Band gaps of crystals that contain gallium

With VASP 6.6.1, the band gaps were computed at the evGW0@r2SCAN level for 8 crystals that contain gallium, which are collected in the following table. These calculations were performed on structures that had already been relaxed at the r2SCAN level. The mean atomic mass is not a calculated result but follows directly from the chemical formula.

| crystal | structure | mean atomic mass (u) | band gap (eV) |
|---|---|---|---|
| Mg2Al3GaO8 | Cm | 23.38 | 7.1 |
| Mg2AlGa3O8 | Cm | 29.48 | 5.7 |
| ScGaAg2S4 | I-42m | 57.33 | 3.0 |
| ScGaN2 | R-3m | 35.67 | 2.7 |
| MgGa2Se4 | I-42m | 68.52 | 2.7 |
| GaIn2Ag3S6 | C2/m | 67.94 | 2.1 |
| GaInCdO4 | R3m | 51.56 | 2.0 |
| GaIn6P7 | R3 | 69.68 | 1.5 |

In general, a larger band gap goes with a lower mean atomic mass in this table, although the relation does not hold for every pair. One deviation is found for MgGa2Se4 and GaInCdO4. The band gap is 2.7 eV for MgGa2Se4 and 2.0 eV for GaInCdO4, while the mean atomic mass is 68.52 u and 51.56 u, so the mean atomic mass of MgGa2Se4 is higher despite its larger band gap. A mean band gap of 5.2 eV is obtained for the 3 crystals that contain magnesium, compared with 2.3 eV for the others. At the upper end of the range of band gap lies Mg2Al3GaO8 with 7.1 eV. At the lower end lies GaIn6P7 with 1.5 eV.

These calculations give no indication of whether every crystal listed can be made. Some of the crystals exist only on paper.